**Results for films with (110) faces: electron affinity, ionisation energy, minimum direct gap and surface energy**

The table lists the electron affinity, ionisation energy, minimum direct gap and surface energy of 6 films with (110) faces, calculated with PBEsol in GPAW with local orbitals.

| crystal | crystal structure | film | electron affinity (eV) | ionisation energy (eV) | minimum direct gap (eV) | surface energy (J/m²) |
|---|---|---|---|---|---|---|
| SnSiO4(110) | C222_1 | 15.3 Å | 5.6 | 8.151 | 2.7 | 0.439 |
| GaCuSe2(110) | I-42d | 4.0 Å | 3.4 | 5.398 | 2.0 | 0.455 |
| AgCl(110) | rock salt | 15.4 Å | 4.7 | 5.500 | 0.8 | 0.473 |
| CuInS2(110) | I-42d | 3.9 Å | 3.8 | 5.262 | 1.5 | 0.528 |
| GaSb(110) | zinc blende | 13.0 Å | 3.9 | 4.385 | 0.8 | 0.579 |
| SiS2(110) | I-42d | 7.6 Å | 4.1 | 6.391 | 2.3 | 0.787 |

Across the table the electron affinity ranges from 3.4 eV for GaCuSe2(110) to 5.6 eV for SnSiO4(110). Sorting by electron affinity roughly sorts by ionisation energy too: a larger electron affinity mostly goes with a higher ionisation energy. The tendency does not hold for GaSb(110) and GaCuSe2(110). With an electron affinity of 3.9 eV against 3.4 eV, GaSb(110) still has an ionisation energy of 4.385 eV, which is lower than the 5.398 eV of GaCuSe2(110).